The table lists the bulk modulus, maximum zone-centre phonon frequency without LO shift and Debye temperature of 19 crystals that contain nitrogen, calculated with PBEsol in the unnamed code.

```
crystal     structure  bulk modulus (GPa)  max. phonon at Γ, no LO shift (cm⁻¹)  elastic Debye temperature (K)
W3Mo5N8          C2/m               393.2                                635.88                         697.87
Ta2VN3          P-6m2               353.4                                644.49                         685.60
TiNbCN           P4mm               304.9                                688.07                         816.59
Hf4TiN5        I4/mmm               282.1                                642.79                         557.45
ZrHf3N4          Cmmm               280.1                                536.36                         533.15
ZrHfTi2N4        P4mm               272.1                                631.49                         683.74
ZrSi5N8          R-3m               259.9                                925.87                        1007.32
TiNbN            P3m1               229.2                                570.58                         579.91
Nb2AlN       P6_3/mmc               206.5                                624.32                         574.43
Y2Sc5InN8      P4/mmm               194.4                                625.73                         720.33
YGaN2          P4/mmm               168.5                                553.67                         587.78
Hf2AlN       P6_3/mmc               164.0                                548.27                         433.33
Ti3Al2RuN2       P3m1               163.2                                604.85                         609.14
Ti6NO           P-31c               162.6                                570.53                         608.75
BePbN2          I-42d               143.7                                633.06                         446.54
Zr3Si3N8          P-6               124.5                                949.93                         381.22
Ti2N2O         Cmc2_1               103.3                                869.71                         415.33
Ga5AsP3N         Imm2                92.5                                449.19                         421.77
Ba2ZnAsN       P2_1/m                46.7                                541.30                         234.18
```

Crystals with a higher bulk modulus tend to have a higher Debye temperature, though not in every case. One exception is Hf4TiN5. It has a higher bulk modulus than Y2Sc5InN8, 282.1 GPa against 194.4 GPa, but a lower Debye temperature, 557.45 K against 720.33 K. W3Mo5N8 has the highest bulk modulus in the table (393.2 GPa). The lowest belongs to Ba2ZnAsN (46.7 GPa).